# Longitudinal speed of sound, elastic constant C44 and minimum optical phonon frequency for a set of crystals of space group R-3m

The longitudinal speed of sound, elastic constant C44 and minimum optical phonon frequency given here for 14 crystals of space group R-3m were calculated, with PET-OMat-S+D3(BJ) as the method and UPET as the code.

\begin{tabular}{lrrr}
\hline
crystal & longitudinal speed of sound (km/s) & C44 (GPa) & min. optical phonon at Γ (cm⁻¹) \\
\hline
Cs2BrCl & 2.39 & 9.86 & 46.3 \\
GaInCu2O4 & 5.46 & 16.02 & 37.3 \\
Ba2PI & 3.20 & 17.66 & 57.2 \\
AlInCu2O4 & 5.89 & 18.41 & 43.8 \\
Mg2PI & 4.82 & 18.71 & 36.5 \\
Li2HCl & 6.30 & 24.33 & 225.8 \\
ZnSiN2 & 8.06 & 34.27 & 101.8 \\
BaTa2Nb2O11 & 5.06 & 39.18 & -48.6 \\
BaNb2P2O11 & 6.13 & 48.88 & -102.0 \\
Zr3Si3N8 & 7.70 & 52.24 & 119.8 \\
Sc4C3 & 7.28 & 53.28 & 111.7 \\
Ti3Si3N8 & 9.52 & 73.57 & 115.9 \\
YInN2 & 6.43 & 91.60 & 85.1 \\
Y2Sc3N5 & 8.49 & 141.63 & 101.1 \\
\hline
\end{tabular}

At the top of the range in longitudinal speed of sound sits Ti3Si3N8 with 9.52 km/s, and at the bottom Cs2BrCl with 2.39 km/s. In most cases, the crystal with the higher elastic constant C44 also has the higher longitudinal speed of sound. Compare YInN2 and ZnSiN2: YInN2 has a higher elastic constant C44, 91.60 GPa against 34.27 GPa, and still its longitudinal speed of sound of 6.43 km/s is lower than the 8.06 km/s of ZnSiN2. A further exception is Mg2PI compared with GaInCu2O4. The elastic constant C44 of Mg2PI is higher (18.71 GPa versus 16.02 GPa), while its longitudinal speed of sound is lower (4.82 km/s versus 5.46 km/s). For the 5 entries that contain nitrogen, the longitudinal speed of sound averages 8.04 km/s. The remaining entries average 5.17 km/s. A negative phonon frequency in this table should be read as an imaginary frequency. Its presence means the structure, as it stands, is not a stable one.